## Volume per atom, lattice parameter b, lattice parameter c and band gap on the k-point mesh of crystals of space group Ccc2 that contain oxygen

The 11 crystals of space group Ccc2 that contain oxygen in the table are listed with their volume per atom, lattice parameter b, lattice parameter c and band gap on the k-point mesh. These were obtained from calculations with PBE+U in VASP 6.6.1. Gaps under 0.1 eV are given as zero.

```
crystal   volume per atom (Å³)   b (Å)  c (Å)  gap on the k-point mesh (eV)
CaAlFeO4                  15.1  16.721   6.17                           2.7
CaVBO4                    14.3  15.703   6.00                           1.5
CaMnCO4                   15.0  15.820   6.09                           2.7
SrNiCO4                   15.1  13.664   6.64                           3.4
CaCoCO4                   14.3  15.431   5.97                           2.5
SrNiBO4                   15.1  15.983   5.94                           1.8
MgCrBO4                   11.1  14.422   5.08                           2.4
CrCdBO4                   13.6  15.726   5.76                           1.2
SrVBO4                    15.8  16.236   6.17                           1.3
CaCrBO4                   13.9  16.014   5.77                           1.2
MgMnBO4                   12.2  14.382   5.38                           2.4
```

Crystals with a larger lattice parameter c mostly have a larger volume per atom as well. Compare CaVBO4 with SrNiBO4: the lattice parameter c is 6.00 Å and 5.94 Å, so CaVBO4 has the larger lattice parameter c. The volume per atom of CaVBO4 (14.3 Å³) is nevertheless smaller than that of SrNiBO4 (15.1 Å³). Highest value of volume per atom: SrVBO4, 15.8 Å³. Lowest value: MgCrBO4, 11.1 Å³. Of the crystals in the table, 3 contain chromium. Their mean volume per atom is 12.9 Å³, against 14.6 Å³ for the remaining ones.